**Crystals of space group C2/m: band gap, formation energy and volume per atom**

Using SIESTA with optB88-vdW, we computed the band gap, formation energy and volume per atom of 13 crystals of space group C2/m. The results are listed in the table.

| crystal | band gap (eV) | formation energy (eV/atom) | volume per atom (Å³) |
|---|---|---|---|
| Co4NiSi10 | 0.0 | −0.366 | 13.2 |
| Ta5CrC6 | 0.0 | −0.590 | 11.0 |
| Ag2Pd3Sn | 0.0 | −0.267 | 17.1 |
| Li2Au3H6 | 0.0 | 0.018 | 12.2 |
| MnBiS3 | 0.4 | −0.649 | 22.3 |
| PtSnS4 | 0.6 | −0.557 | 21.7 |
| InCu7O4 | 0.6 | −0.516 | 14.7 |
| NaLi2Bi3S6 | 1.4 | −0.980 | 22.9 |
| YAlGaN3 | 1.5 | −1.224 | 11.2 |
| YScO3 | 3.8 | −3.892 | 12.5 |
| LaYO3 | 3.9 | −3.840 | 15.2 |
| Y2Si2O7 | 4.8 | −3.460 | 13.2 |
| HfO2 | 4.8 | −3.867 | 14.7 |

Crystals with a larger band gap tended to have a lower formation energy. An exception to this was Y2Si2O7: its band gap (4.8 eV) was larger than that of YScO3 (3.8 eV), but its formation energy (−3.460 eV/atom) was higher than that of YScO3 (−3.892 eV/atom).